For 12 crystals of space group P3m1 we calculated the formation energy and mean nearest-neighbour distance with LDA, using GPAW, and the results are collected in the following table.

| crystal | formation energy (eV/atom) | mean nearest-neighbour distance (Å) |
|---|---|---|
| LiBSe2 | −0.31 | 2.0770 |
| Al3Ga3AsP5 | −0.47 | 2.3628 |
| Hf2GeSnC2 | 0.16 | 2.1858 |
| Re2TeSeS2 | −0.21 | 2.4585 |
| Si3Sn2Pb3 | 0.32 | 2.6221 |
| SiGe11 | 0.01 | 2.4232 |
| Ga3AsPN | −0.20 | 2.1802 |
| Ge2Pb3C | 0.80 | 2.4829 |
| TaNbWP3 | −0.90 | 2.4702 |
| Si5Ge2Pb5 | 0.24 | 2.5781 |
| Y2AlInN4 | −1.23 | 2.0635 |
| WMoGe | 0.26 | 2.6589 |

Of the crystals in the table, Ge2Pb3C has the highest formation energy, at 0.80 eV/atom, and Y2AlInN4 has the lowest formation energy, at −1.23 eV/atom. As a rule of thumb for this table, the formation energy is higher in crystals whose mean nearest-neighbour distance is larger.

The tendency does not hold everywhere. Compare TaNbWP3 and Hf2GeSnC2: the mean nearest-neighbour distance is 2.4702 Å for TaNbWP3 and 2.1858 Å for Hf2GeSnC2, while the formation energy is −0.90 eV/atom for TaNbWP3 and 0.16 eV/atom for Hf2GeSnC2, so the formation energy of TaNbWP3 is lower. Al3Ga3AsP5 and Ga3AsPN are another exception: Al3Ga3AsP5 has the larger mean nearest-neighbour distance (2.3628 Å against 2.1802 Å), yet its formation energy is lower, at −0.47 eV/atom compared with −0.20 eV/atom. Taking only the 3 crystals that contain lead, we get a mean formation energy of 0.45 eV/atom. The other crystals give −0.32 eV/atom.